Calculated ionisation energy, electron affinity and band gap of films with (10-10) faces

Below are 6 films with (10-10) faces with their ionisation energy, electron affinity and band gap. All values are calculated, with PBE+D3 in VASP. The crystal structures come from an earlier relaxation with PBEsol.

```
crystal,crystal structure,film,ionisation energy (eV),electron affinity (eV),band gap (eV)
Li3N(10-10),P6/mmm,12.5 Å,2.8,1.9,0.93
CuH(10-10),wurtzite,7.3 Å,4.3,3.9,0.41
SnC(10-10),wurtzite,"15.4 Å, H-capped",4.4,2.9,1.52
SiC(10-10),P6_3mc,"8.0 Å, H-capped",5.0,2.3,2.75
AlN(10-10),wurtzite,10.8 Å,5.7,3.0,2.64
ZnS(10-10),wurtzite,13.1 Å,5.9,3.6,2.33
```

The ionisation energy ranges from 2.8 eV for Li3N(10-10) to 5.9 eV for ZnS(10-10). Where the ionisation energy is higher, the band gap tends to be larger too. I note ZnS(10-10) and SiC(10-10) as one departure from the rule. The ionisation energy of ZnS(10-10) (5.9 eV) is higher than that of SiC(10-10) (5.0 eV), and still its band gap, 2.33 eV, is smaller than 2.75 eV.